Below are the mean nearest-neighbour distance, density and elastic constant C11 of 8 crystals of space group Fm-3m. All values come from PET-OMat-S calculations run in UPET.

```
crystal    mean nearest-neighbour distance (Å)  density (g/cm³)  C11 (GPa)
MnFePt6                                   2.77            17.70        271
MnFePd6                                   2.76            10.46        198
Ba2SbAsS6                                 2.68             4.40        109
Ca6BiSbN2                                 2.65             4.24        116
MnFeNi6                                   2.51             8.62        257
CoCu3                                     2.47             8.93        146
LaMgNi2S6                                 2.44             4.27        121
HfCoF6                                    2.01             4.39        181
```

On the whole, the density goes up with the elastic constant C11: where the elastic constant C11 is higher, the density is mostly higher too. For LaMgNi2S6 against Ba2SbAsS6 it works the other way: the higher elastic constant C11 belongs to LaMgNi2S6 (121 GPa against 109 GPa), but the density of LaMgNi2S6 is lower (4.27 g/cm³ against 4.40 g/cm³). The 3 crystals that contain iron have a mean elastic constant C11 of 242 GPa, compared with 135 GPa for the others. Going down the group in the series MnFeNi6 257 GPa, MnFePd6 198 GPa, MnFePt6 271 GPa, the elastic constant C11 does not change in one direction throughout. Looking at the elastic constant C11, MnFePt6 comes out on top with 271 GPa, and Ba2SbAsS6 comes last with 109 GPa.